# Point defects in crystals that contain molybdenum, density of states near the Fermi level, change in volume per atom and substitution energy

Here are density of states near the Fermi level, change in volume per atom and substitution energy for 9 point defects in crystals that contain molybdenum. All values come from PBEsol calculations run in the unnamed code.

| crystal | crystal structure | defect | DOS within 0.4 eV of the Fermi level (states/eV per atom) | change in volume (%) | substitution energy (eV) |
|---|---|---|---|---|---|
| CrMoCN | P-6m2 | O-doped, cell of 32 atoms | 0.45 | -0.030 | -2.1 |
| Mo5Si3 | I4/mcm | Ge-doped, cell of 48 atoms | 0.65 | 0.340 | 0.9 |
| Mo6C5 | C2/m | B-doped, cell of 33 atoms | 0.56 | 0.661 | -0.6 |
| W3MoSi8 | P2/m | Nb-doped, cell of 24 atoms | 0.18 | 0.912 | -0.3 |
| Al8Mo3 | C2/m | In-doped, cell of 33 atoms | 0.21 | 1.282 | 1.1 |
| MoN | P6_3/mmc | As-doped, cell of 32 atoms | 0.39 | 1.490 | 3.5 |
| TaMo3N4 | P-3m1 | In-doped, cell of 32 atoms | 0.34 | 1.891 | 3.2 |
| TiMo3N4 | P-6m2 | Sb-doped, cell of 32 atoms | 0.42 | 2.674 | 4.9 |
| Re3MoTe4S4 | R3m | Bi-doped, cell of 48 atoms | 0.30 | 3.903 | 3.5 |

On the whole, crystals with a higher substitution energy also have a larger change in volume per atom, though not every pair follows this. Ge-doped Mo5Si3 and B-doped Mo6C5 don't fit this. The substitution energy of Ge-doped Mo5Si3 is higher (0.9 eV vs. -0.6 eV), but its change in volume per atom of 0.340 % is smaller than the 0.661 % of B-doped Mo6C5. The change in volume per atom runs from -0.030 % for O-doped CrMoCN up to 3.903 % for Bi-doped Re3MoTe4S4.

For the record: neutral defects only, and the energies assume atoms are exchanged with the pure elements.